Using VASP with rev-vdW-DF2, the change in volume per atom and distance to the site's neighbours were calculated for 14 phosphorus-doped crystals, and the results are collected in the table below.

| crystal | crystal structure | defect | change in volume (%) | mean distance to neighbours (Å) |
|---|---|---|---|---|
| HgS | P3_221 | P-doped, cell of 24 atoms | −1.40 | 2.4408 |
| W2TeSe2S | P3m1 | P-doped, cell of 24 atoms | −1.16 | 2.4251 |
| Ga3InSe4 | P3m1 | P-doped, cell of 32 atoms | −2.04 | 2.3579 |
| W2SeS3 | Cm | P-doped, cell of 36 atoms | −0.86 | 2.4328 |
| WMoSe2S2 | P-6m2 | P-doped, cell of 24 atoms | −0.87 | 2.4351 |
| GeSb2Te3S | R3m | P-doped, cell of 28 atoms | −1.15 | 2.8401 |
| C | P6_3/mmc | P-doped, cell of 36 atoms | 6.17 | 1.7056 |
| WTe2 | P6_3/mmc | P-doped, cell of 24 atoms | −1.93 | 2.4212 |
| Ga2SeS | P-6m2 | P-doped, cell of 32 atoms | −0.76 | 2.3364 |
| TiMoSe2S2 | P3m1 | P-doped, cell of 24 atoms | −1.35 | 2.4361 |
| Mo4Te5S3 | P3m1 | P-doped, cell of 36 atoms | −1.71 | 2.4569 |
| PbSb2Te4 | R-3m | P-doped, cell of 28 atoms | −2.49 | 2.6891 |
| GaTe | P-6m2 | P-doped, cell of 32 atoms | −3.22 | 2.3828 |
| NbSe2 | P-6m2 | P-doped, cell of 36 atoms | −0.43 | 2.4548 |

Knowing the distance to the site's neighbours of a crystal here does not say much about its change in volume per atom. The distance to the site's neighbours ranges from 1.7056 Å for P-doped C up to 2.8401 Å for P-doped GeSb2Te3S.